Crystals of space group P312: lattice parameter c, mean nearest-neighbour distance, formation energy and band gap

This table lists the lattice parameter c, mean nearest-neighbour distance, formation energy and band gap of 8 crystals of space group P312. All values were calculated with r2SCAN+D3(BJ) in VASP.

| crystal | c (Å) | mean nearest-neighbour distance (Å) | formation energy (eV/atom) | band gap (eV) |
|---|---|---|---|---|
| GePbBr6 | 6.400 | 2.5652 | -0.878 | 1.3 |
| BiSbI6 | 7.027 | 3.0414 | -0.717 | 2.2 |
| SrBiAsS6 | 6.444 | 2.4602 | -0.445 | 0.2 |
| SnPbBr6 | 6.460 | 2.6820 | -1.055 | 1.8 |
| TiPbBr6 | 6.196 | 2.5804 | -1.419 | 1.7 |
| GaInGe2Te6 | 7.183 | 2.6131 | -0.208 | 0.5 |
| ZrPbBr6 | 6.305 | 2.6856 | -1.607 | 2.9 |
| CaSbAsO6 | 5.018 | 1.9194 | -2.086 | 3.9 |

Across the table, a higher formation energy tends to go with a larger lattice parameter c. Compare GePbBr6 with SnPbBr6. Although GePbBr6 has the higher formation energy (-0.878 eV/atom, against -1.055 eV/atom), its lattice parameter c of 6.400 Å is smaller than the 6.460 Å of SnPbBr6.